## Electron affinity, surface energy, minimum direct gap and ionisation energy of films that contain silicon

For 9 films that contain silicon, electron affinity, surface energy, minimum direct gap and ionisation energy were calculated with PBE in GPAW with local orbitals and are tabulated below.

```
crystal          crystal structure    film  electron affinity (eV)  surface energy (J/m²)  minimum direct gap (eV)  ionisation energy (eV)
Si3GeO8(010)                  Immm   9.1 Å                    4.94                   1.28                      2.7                   7.642
SiGe2Sn3C6(010)                 Cm  10.2 Å                    4.37                   1.89                      0.7                   4.891
MgSiO3(100)                   C2/m   5.2 Å                    3.75                   1.10                      2.6                   6.353
SiO2(0001)                  P3_221   5.5 Å                    4.40                   2.13                      3.7                   8.012
SiGeO4(110)                 I4_1md   4.4 Å                    5.43                   0.89                      3.0                   8.448
Si3N4(0001)                 P6_3/m   7.3 Å                    3.77                   2.68                      1.8                   5.564
SnSiO4(010)                   Cmmm  13.0 Å                    5.88                   1.11                      1.3                   7.126
TiSiO4(100)                 Pmn2_1   5.7 Å                    4.57                   0.87                      2.8                   7.328
SrCaSi(100)                   Pnma   8.1 Å                    1.98                   0.65                      0.2                   2.195
```

The minimum direct gap is largest for SiO2(0001), at 3.7 eV, and smallest for SrCaSi(100), at 0.2 eV. Crystals with a larger minimum direct gap mostly have a higher ionisation energy as well. Counter to this, the ionisation energy of MgSiO3(100) (6.353 eV) is lower than that of SnSiO4(010) (7.126 eV), although MgSiO3(100) has the larger minimum direct gap (2.6 eV against 1.3 eV). Averaged over the 6 crystals that contain oxygen, the minimum direct gap is 2.7 eV. The remaining crystals average 0.9 eV.